## Crystals that contain gallium: effective hole mass, effective electron mass and mean nearest-neighbour distance

The following table gives the effective hole mass, effective electron mass and mean nearest-neighbour distance for 9 crystals that contain gallium. The values are results of PBEsol calculations run in VASP 6.6.1.

| crystal | hole mass (mₑ) | electron mass (mₑ) | mean nearest-neighbour distance (Å) |
|---|---|---|---|
| LaGa2FeO6 (I-42m) | 1.0 | 1.71 | 2.01 |
| YSc3Ga2N6 (Cm) | 0.8 | 0.30 | 2.02 |
| Al2GaN3 (Immm) | 0.7 | 0.37 | 2.03 |
| Li2Ga2Se3S (C2) | 0.5 | 0.25 | 2.37 |
| Ga5InN6 (R3) | 0.4 | 0.14 | 1.96 |
| AlGaIn3As3P2 (Cm) | 0.3 | 0.04 | 2.47 |
| Ga2CuAuS4 (I-4) | 0.2 | 0.08 | 2.31 |
| AlGaCu2Se4 (P222_1) | 0.2 | 0.07 | 2.40 |
| Ga3InP4 (Cm) | 0.2 | 0.11 | 2.37 |

The crystals AlGaIn3As3P2 and Ga5InN6 mark the two ends of the range in mean nearest-neighbour distance, with 2.47 Å and 1.96 Å, respectively. The data suggest an inverse link between effective electron mass and mean nearest-neighbour distance, in the sense that a smaller mean nearest-neighbour distance is mostly found together with a larger effective electron mass. The trend does not hold for all pairs. The effective electron mass of Al2GaN3 is larger than that of Ga5InN6 (0.37 mₑ against 0.14 mₑ), but its mean nearest-neighbour distance is larger (2.03 Å against 1.96 Å).